Films with (10-10) faces: ionisation energy, electron affinity and minimum direct gap

Below are HSEsol results for 7 films with (10-10) faces. The calculations were run in VASP 6.6.1 and give the ionisation energy, electron affinity and minimum direct gap of each crystal. The crystal structures were relaxed beforehand with PBE.

| crystal | crystal structure | film | ionisation energy (eV) | electron affinity (eV) | minimum direct gap (eV) |
|---|---|---|---|---|---|
| SiC(10-10) | wurtzite | 8.0 Å, H-capped | 5.6 | 1.73 | 4.13 |
| Zn3Se2S(10-10) | P6_3mc | 10.3 Å | 6.4 | 3.69 | 2.71 |
| ZnS(10-10) | P6_3mc | 16.7 Å | 6.5 | 3.69 | 2.86 |
| YAl2N3(10-10) | P-3m1 | 13.4 Å | 2.9 | 1.71 | 1.15 |
| MgTe(10-10) | NiAs type | 7.3 Å | 6.2 | 3.98 | 2.56 |
| Sc2GaN3(10-10) | P-3m1 | 10.9 Å | 5.0 | 3.04 | 2.18 |
| ZnTe(10-10) | wurtzite | 11.3 Å | 5.8 | 3.43 | 2.37 |

Of all crystals listed, MgTe(10-10) has the largest electron affinity (3.98 eV). YAl2N3(10-10) has the smallest electron affinity (1.71 eV). There is a tendency for ionisation energy and electron affinity to move in the same direction. Crystals with a higher ionisation energy mostly show a larger electron affinity. An example against the trend is ZnS(10-10). Its ionisation energy of 6.5 eV exceeds the 6.2 eV of MgTe(10-10). Its electron affinity of 3.69 eV is nonetheless smaller than that of MgTe(10-10), which is 3.98 eV. 3 crystals in the table contain zinc. Their mean electron affinity is 3.60 eV. The remaining crystals average 2.62 eV.